Calculated band gap, formation energy and effective hole mass for crystals of space group Imm2

Here we look at 8 crystals of space group Imm2. Their band gap, formation energy and effective hole mass were calculated with TPSS in VASP and are given in the table.

```
crystal    band gap (eV)  formation energy (eV/atom)  hole mass (mₑ)
SiGe2SnO8          1.628                       -1.91           1.334
Mg3Te2Se           2.333                       -1.05           0.780
Al3P2N             0.428                       -0.77           0.520
Al3AsP2            1.544                       -0.59           0.366
Al3As2P            1.513                       -0.54           0.330
Zn3Te2Se           1.233                       -0.49           0.219
Cd3Te2Se           0.668                       -0.47           0.171
Ga3As2P            0.860                       -0.36           0.132
```

Of the crystals in the table, Ga3As2P has the highest formation energy, at -0.36 eV/atom, and SiGe2SnO8 has the lowest formation energy, at -1.91 eV/atom. Sorted by effective hole mass, the crystals stand in exactly the reverse order of that by formation energy, without exception.